Effective hole mass and band gap of sheets that contain selenium

Below are the effective hole mass and band gap for 6 sheets that contain selenium, calculated with r2SCAN+D3(BJ) as implemented in VASP. The geometries used here come from an earlier relaxation with PBE+D3(BJ).

\begin{tabular}{lrrr}
\hline
crystal & form & hole mass (mₑ) & band gap (eV) \\
\hline
AlGaIn2Te2Se2 & 2 layers & 1.70 & 1.139 \\
Bi2Se3 & 2 layers & 3.70 & 0.737 \\
Bi2Sb4Te3Se6 & 2 layers & 2.09 & 0.747 \\
GaInSe2 & single layer & 3.10 & 2.031 \\
GeSn2Se4S2 & 2 layers & 0.36 & 0.539 \\
Sn4Se5S3 & 2 layers & 0.33 & 1.041 \\
\hline
\end{tabular}

There is no obvious connection between the effective hole mass and the band gap across these crystals. The band gap spans from 0.539 eV for GeSn2Se4S2 up to 2.031 eV for GaInSe2.